Calculated with BLYP in VASP: density of states near the Fermi level, Fermi velocity and volume per atom for 7 crystals that contain zirconium.

<table>
<tr><th>crystal</th><th>structure</th><th>DOS within 0.2 eV of the Fermi level (states/eV per atom)</th><th>mean Fermi velocity (×10⁵ m/s)</th><th>volume per atom (Å³)</th></tr>
<tr><td>ZrCuN2</td><td>P3m1</td><td>1.02</td><td>2.3</td><td>12.7</td></tr>
<tr><td>ZrHfCN</td><td>P4/mmm</td><td>0.25</td><td>8.2</td><td>12.8</td></tr>
<tr><td>ZrC</td><td>rock salt</td><td>0.15</td><td>5.5</td><td>13.5</td></tr>
<tr><td>ZrNbFe2</td><td>Amm2</td><td>1.32</td><td>2.3</td><td>15.8</td></tr>
<tr><td>ZrNbNi2</td><td>Pm</td><td>1.19</td><td>1.8</td><td>16.4</td></tr>
<tr><td>Zr2CN</td><td>R3m</td><td>0.43</td><td>4.2</td><td>16.4</td></tr>
<tr><td>ZrNbIr2</td><td>Amm2</td><td>0.72</td><td>3.5</td><td>18.4</td></tr>
</table>

Sorting by volume per atom gives no clear trend in Fermi velocity. ZrNbIr2 has the largest volume per atom at 18.4 Å³. ZrCuN2 has the smallest volume per atom at 12.7 Å³. Volume per atom averages 16.9 Å³ over the 3 crystals that contain niobium and 13.8 Å³ over the remaining ones.